Crystals that contain tantalum: density and mean nearest-neighbour distance

Using SevenNet-0 in SevenNet, we calculated the density and mean nearest-neighbour distance of 9 crystals that contain tantalum, and the results are listed below. For mean atomic mass, the formula is all that is needed, so this column is not a calculated property.

| crystal | structure | density (g/cm³) | mean atomic mass (u) | mean nearest-neighbour distance (Å) |
|---|---|---|---|---|
| TaNbV2O8 | Immm | 5.98 | 42.0 | 2.01 |
| Hf2TaVO8 | Cmm2 | 8.14 | 59.7 | 2.02 |
| Ti2TaNbN4 | Pmm2 | 8.61 | 53.2 | 2.15 |
| HfTaNbVC4 | R3m | 10.35 | 68.9 | 2.21 |
| TaMo7 | P4/mmm | 10.93 | 106.6 | 2.75 |
| TaGe2 | P6_222 | 11.00 | 108.7 | 2.68 |
| TiTa5C6 | C2/m | 12.78 | 85.4 | 2.21 |
| Hf3TaW2N6 | P-6 | 13.84 | 97.3 | 2.14 |
| Hf2TaNbRe2 | C2/m | 14.82 | 167.2 | 2.82 |

The largest mean nearest-neighbour distance in the table belongs to Hf2TaNbRe2 (2.82 Å). The smallest mean nearest-neighbour distance belongs to TaNbV2O8 (2.01 Å). Crystals with a higher mean atomic mass tend to have a larger mean nearest-neighbour distance as well, though there are exceptions. Counterexample: Hf3TaW2N6, mean atomic mass 97.3 u, mean nearest-neighbour distance 2.14 Å, against HfTaNbVC4, mean atomic mass 68.9 u, mean nearest-neighbour distance 2.21 Å. The mean atomic mass is higher for Hf3TaW2N6, the mean nearest-neighbour distance smaller.